Computed maximum zone-centre phonon frequency without LO shift and elastic constant C12 for crystals of four elements

For 8 crystals of four elements, the following table gives the maximum zone-centre phonon frequency without LO shift and elastic constant C12 as calculated with PET-MAD-S 1.6 in UPET.

```
crystal             max. phonon at Γ, no LO shift (cm⁻¹)  C12 (GPa)
Al12CuAgIr2 (P3m1)                                   413      121.1
BaLiGaF6 (P312)                                      543       36.2
TiGaAgPd (F-43m)                                     225      133.6
NaSr2AsI2 (P-6m2)                                    190       21.4
Zn3Hg3Te5Se (P3m1)                                   215       31.9
HfSi4GeN8 (R3m)                                      934      136.1
VW3CN3 (P3m1)                                        656      180.6
LiAlPI (P6_3mc)                                      595       37.7
```

If you sort the crystals by maximum zone-centre phonon frequency without LO shift, the elastic constant C12 generally climbs along with it, if not at every single step. BaLiGaF6 goes against this: its maximum zone-centre phonon frequency without LO shift is higher than that of TiGaAgPd (543 cm⁻¹ against 225 cm⁻¹), yet its elastic constant C12 is lower (36.2 GPa against 133.6 GPa). Looking down the maximum zone-centre phonon frequency without LO shift column, the largest value belongs to HfSi4GeN8 (934 cm⁻¹) and the smallest to NaSr2AsI2 (190 cm⁻¹).

Not all of these crystals are known to be makeable. Calculations like these cannot show that, and some of the crystals exist only on paper.